Substitution energy and density of states near the Fermi level for scandium-doped crystals that contain selenium

For 9 scandium-doped crystals that contain selenium we ran PBE+D3(BJ) calculations in GPAW 26.7.0. The table shows the resulting substitution energy and density of states near the Fermi level.

| crystal | crystal structure | defect | substitution energy (eV) | DOS within 0.4 eV of the Fermi level (states/eV per atom) |
|---|---|---|---|---|
| TiSe2 | CdI2 type | Sc-doped, −3.6% biaxial strain in the (0001) plane, cell of 27 atoms | -0.211 | 0.334 |
| TiMoSe4 | P-6m2 | Sc-doped, cell of 24 atoms | -0.242 | 0.562 |
| VMoSeS3 | P3m1 | Sc-doped, cell of 24 atoms | -0.254 | 0.378 |
| TaNbSe2S2 | P-6m2 | Sc-doped, cell of 24 atoms | -0.435 | 0.587 |
| TaMoSe2S2 | P3m1 | Sc-doped, cell of 24 atoms | -0.472 | 0.271 |
| TaNbSeS3 | P3m1 | Sc-doped, cell of 24 atoms | -0.517 | 0.591 |
| Nb4TeSe7 | P3m1 | Sc-doped, cell of 36 atoms | -0.566 | 0.706 |
| TaWSe4 | P-6m2 | Sc-doped, cell of 24 atoms | -0.680 | 0.300 |
| TaSn2Se6 | P-3m1 | Sc-doped, cell of 36 atoms | -2.566 | 0.330 |

Sorting by density of states near the Fermi level does not bring any clear order into substitution energy for this set. Averaged over the 3 crystals that contain niobium, the density of states near the Fermi level is 0.628 states/eV per atom, compared with 0.363 states/eV per atom for the rest. Sc-doped TiSe2 and Sc-doped TaSn2Se6 have nearly the same density of states near the Fermi level (0.334 states/eV per atom and 0.330 states/eV per atom), but their substitution energy differs clearly: -0.211 eV against -2.566 eV. These are neutral defects. Atoms removed or added are exchanged with the pure elements, and the energies refer to that.